Results for crystals with the wurtzite structure: volume per atom and density

This table gives the volume per atom and density for 12 crystals with the wurtzite structure. The values come from calculations with PBEsol+D4, done in VASP 6.6.1. The mean atomic mass in the table was not calculated. It is taken from the formula.

```
crystal	volume per atom (Å³)	mean atomic mass (u)	density (g/cm³)
MgTe	32.7	76.0	3.85
CdSe	27.8	95.7	5.73
CdS	24.4	72.2	4.92
GaAs	22.2	72.3	5.42
MgS	22.2	28.2	2.11
GaP	19.7	50.3	4.25
ZnS	18.9	48.7	4.27
ZnO	11.7	40.7	5.79
GaN	11.2	41.9	6.23
AlN	10.3	20.5	3.30
SiC	10.2	20.0	3.25
BN	5.8	12.4	3.53
```

The volume per atom ranges from 5.8 Å³ for BN to 32.7 Å³ for MgTe. The mean atomic mass and the volume per atom tend to rise together. Where the mean atomic mass is higher, the volume per atom is mostly larger too. Compare ZnS with MgS. The mean atomic mass is higher for ZnS (48.7 u) than for MgS (28.2 u). Still, the volume per atom of ZnS is smaller, at 18.9 Å³ against 22.2 Å³. Along BN 5.8 Å³, AlN 10.3 Å³, GaN 11.2 Å³, one element is replaced by the next one down its group. Each step raises the volume per atom.